Consider the following 15 crystals that contain lanthanum. Their mean nearest-neighbour distance, Young's modulus and band gap were calculated using the unnamed code at the LDA level, and the results are given in the table. The mean atomic mass is not a result of the calculations. It follows directly from the chemical formula. One should expect band gaps from LDA to be somewhat smaller than those found by measurement.

| crystal | structure | mean nearest-neighbour distance (Å) | mean atomic mass (u) | Young's modulus (GPa) | band gap (eV) |
|---|---|---|---|---|---|
| LaScAl2O6 | P4/mmm | 1.962 | 33.4 | 337.5 | 2.00 |
| BaLaTi2O6 | Fm-3m | 2.113 | 46.8 | 286.1 | 0.00 |
| La2MnCoO6 | Fm-3m | 2.033 | 48.8 | 283.6 | 0.00 |
| LaFeO3 | cubic perovskite | 2.037 | 48.6 | 258.5 | 0.00 |
| La2MnFeO6 | Fm-3m | 2.041 | 48.5 | 258.0 | 0.00 |
| LaNbSiGeO8 | I-4m2 | 1.773 | 38.4 | 197.0 | 2.56 |
| LaNbSi2O8 | I-4m2 | 1.730 | 34.7 | 191.2 | 2.39 |
| LaNbGe2O8 | I-4m2 | 1.828 | 42.1 | 175.9 | 2.53 |
| LaScTaNbO8 | C2 | 1.951 | 48.8 | 158.1 | 3.38 |
| BaLaZr2O6 | Fm-3m | 2.232 | 55.5 | 158.0 | 0.00 |
| La2MnRuO6 | Fm-3m | 2.043 | 53.0 | 133.5 | 0.00 |
| LaScO3 | C2/m | 2.088 | 46.4 | 120.9 | 3.09 |
| LaCo2Ge | R-3m | 2.447 | 82.4 | 112.3 | 0.00 |
| LaYI2O2 | Imma | 2.605 | 85.6 | 59.1 | 3.41 |
| La2I3Br3 | Amm2 | 3.067 | 112.3 | 36.5 | 1.66 |

The Young's modulus is highest for LaScAl2O6 (337.5 GPa) and lowest for La2I3Br3 (36.5 GPa). Crystals with a higher mean atomic mass tend, on the whole, to have a lower Young's modulus. Compare La2MnCoO6 with LaNbGe2O8: La2MnCoO6 has the higher mean atomic mass, 48.8 u as against 42.1 u, and yet its Young's modulus (283.6 GPa) is higher than that of LaNbGe2O8 (175.9 GPa). Likewise, BaLaTi2O6 has a higher mean atomic mass than LaNbSi2O8 (46.8 u and 34.7 u respectively), while its Young's modulus is higher (286.1 GPa and 191.2 GPa). The mean atomic mass hardly distinguishes BaLaTi2O6 (46.8 u) from LaScO3 (46.4 u), yet their Young's moduli differ markedly, at 286.1 GPa and 120.9 GPa.